**Calculated density of states near the Fermi level and volume per atom of crystals of space group P-3m1**

The following table gives the density of states near the Fermi level and volume per atom of 9 crystals of space group P-3m1, as calculated with PBEsol in VASP 6.6.1.

| crystal | DOS within 0.2 eV of the Fermi level (states/eV per atom) | volume per atom (Å³) |
|---|---|---|
| CrMoN2 | 0.65 | 8.867 |
| ZnCu5 | 0.30 | 11.699 |
| Co2RuSi6 | 0.35 | 13.226 |
| Rh3Si2 | 0.24 | 13.670 |
| TiAl2 | 0.93 | 16.288 |
| NiSn2 | 0.41 | 19.819 |
| CrPtTe4 | 0.30 | 24.610 |
| SrTiI2 | 0.84 | 27.530 |
| Bi2SbTe3 | 0.57 | 31.176 |

The volume per atom ranged from 8.867 Å³ for CrMoN2 to 31.176 Å³ for Bi2SbTe3. For these crystals, the density of states near the Fermi level was not a useful guide to the volume per atom, as the two showed no clear relation.